**Summary of minimum direct gaps in crystals of space group P6_3mc**

For 8 crystals of space group P6_3mc, minimum direct gaps were calculated with PBE0@PBE in GPAW and are tabulated below. Relaxation of the structures was done earlier with r2SCAN. The column of mean atomic mass needs no calculation, since the formula fixes it.

\begin{tabular}{lrr}
\hline
crystal & minimum direct gap (eV) & mean atomic mass (u) \\
\hline
Cd4HgSe5 & 1.6 & 104.51 \\
Cd3TeSe2 & 1.5 & 103.80 \\
ZnTe & 2.8 & 96.49 \\
ZnHgS2 & 2.1 & 82.52 \\
HfSiC2 & 2.5 & 57.65 \\
NaSnP & 2.3 & 57.56 \\
ZnS & 4.1 & 48.72 \\
Ga3InN4 & 2.9 & 47.50 \\
\hline
\end{tabular}

The largest minimum direct gap belongs to ZnS (4.1 eV), the smallest to Cd3TeSe2 (1.5 eV). Crystals whose mean atomic mass is higher tend to have a smaller minimum direct gap. An exception: ZnTe has the higher mean atomic mass (96.49 u against 57.56 u for NaSnP) but a larger minimum direct gap (2.8 eV against 2.3 eV). The 3 crystals that contain zinc have a mean minimum direct gap of 3.0 eV, the others one of 2.2 eV.